We calculated the lattice parameter a and Fermi velocity of 6 crystals of the CsCl type that contain cadmium with AM05 in SIESTA, and the results are listed below.

```json
[
  {"crystal": "BaCd", "a (Å)": 4.13, "mean Fermi velocity (×10⁵ m/s)": 6.91},
  {"crystal": "SrCd", "a (Å)": 3.98, "mean Fermi velocity (×10⁵ m/s)": 6.04},
  {"crystal": "CaCd", "a (Å)": 3.75, "mean Fermi velocity (×10⁵ m/s)": 7.26},
  {"crystal": "NaCd", "a (Å)": 3.68, "mean Fermi velocity (×10⁵ m/s)": 10.40},
  {"crystal": "CdAu", "a (Å)": 3.32, "mean Fermi velocity (×10⁵ m/s)": 16.36},
  {"crystal": "CdAg", "a (Å)": 3.31, "mean Fermi velocity (×10⁵ m/s)": 14.80}
]
```

As a rule of thumb, the lattice parameter a tends to be smaller where the Fermi velocity is higher. There are exceptions. BaCd goes against this: its Fermi velocity is higher than that of SrCd (6.91 ×10⁵ m/s against 6.04 ×10⁵ m/s), yet its lattice parameter a is larger (4.13 Å against 3.98 Å). The series CaCd 3.75 Å, SrCd 3.98 Å, BaCd 4.13 Å changes only one element, each time to the next one down the group, and the lattice parameter a goes up every time.